Formation energy and elastic constant C11 for a set of crystals that contain strontium

This table gives the formation energy and elastic constant C11 of 6 crystals that contain strontium. The figures were calculated, using PBEsol within VASP.

```
crystal	structure	formation energy (eV/atom)	C11 (GPa)
BaSrCdAs2	P3m1	-0.81	72.1
SrZnPF	P4/nmm	-1.93	144.3
BaSr2Ti3O9	P-3m1	-3.27	340.0
Sr2LuFeO6	Fm-3m	-2.58	291.5
SrMnTeO6	P312	-1.93	234.1
Sr2HfTiO6	P4mm	-3.37	309.9
```

The elastic constant C11 and the formation energy tend to move in opposite directions: a higher elastic constant C11 mostly goes with a lower formation energy. Compare BaSr2Ti3O9 with Sr2HfTiO6. The elastic constant C11 is 340.0 GPa for BaSr2Ti3O9 and 309.9 GPa for Sr2HfTiO6, so BaSr2Ti3O9 has the higher elastic constant C11, but its formation energy is higher: −3.27 eV/atom against −3.37 eV/atom. The highest formation energy in the table belongs to BaSrCdAs2, at −0.81 eV/atom, and the lowest to Sr2HfTiO6, at −3.37 eV/atom.